**Computed effective electron mass and minimum direct gap for crystals that contain aluminium**

Calculations with VASP at the optB88-vdW level yielded the effective electron mass and minimum direct gap reported below for 6 crystals that contain aluminium. The crystal structures used in these calculations had previously been relaxed at the PBE+D3(BJ) level. The mean atomic mass requires no calculation, as it is fixed by the chemical formula.

```json
[
  {"crystal": "AlCl3", "structure": "C2/m", "electron mass (mₑ)": 1.003, "minimum direct gap (eV)": 5.2, "mean atomic mass (u)": 33.3},
  {"crystal": "AlCuI3Br", "structure": "Cm", "electron mass (mₑ)": 0.646, "minimum direct gap (eV)": 0.9, "mean atomic mass (u)": 91.9},
  {"crystal": "Al2SeS", "structure": "P-6m2", "electron mass (mₑ)": 0.504, "minimum direct gap (eV)": 2.4, "mean atomic mass (u)": 41.2},
  {"crystal": "AlCuCl4", "structure": "P2/m", "electron mass (mₑ)": 0.457, "minimum direct gap (eV)": 1.9, "mean atomic mass (u)": 38.7},
  {"crystal": "AlInS3", "structure": "Cm", "electron mass (mₑ)": 0.404, "minimum direct gap (eV)": 1.8, "mean atomic mass (u)": 47.6},
  {"crystal": "AlInSe3", "structure": "Cm", "electron mass (mₑ)": 0.365, "minimum direct gap (eV)": 1.2, "mean atomic mass (u)": 75.7}
]
```

Across the table, the minimum direct gap generally runs opposite to the mean atomic mass: where the mean atomic mass is higher, the minimum direct gap is usually smaller. For Al2SeS and AlCuCl4 the tendency does not hold. With 41.2 u, the mean atomic mass of Al2SeS is higher than the 38.7 u of AlCuCl4, yet its minimum direct gap, 2.4 eV, is larger than 1.9 eV. Of all entries, AlCl3 shows the largest minimum direct gap, 5.2 eV, and AlCuI3Br the smallest, 0.9 eV.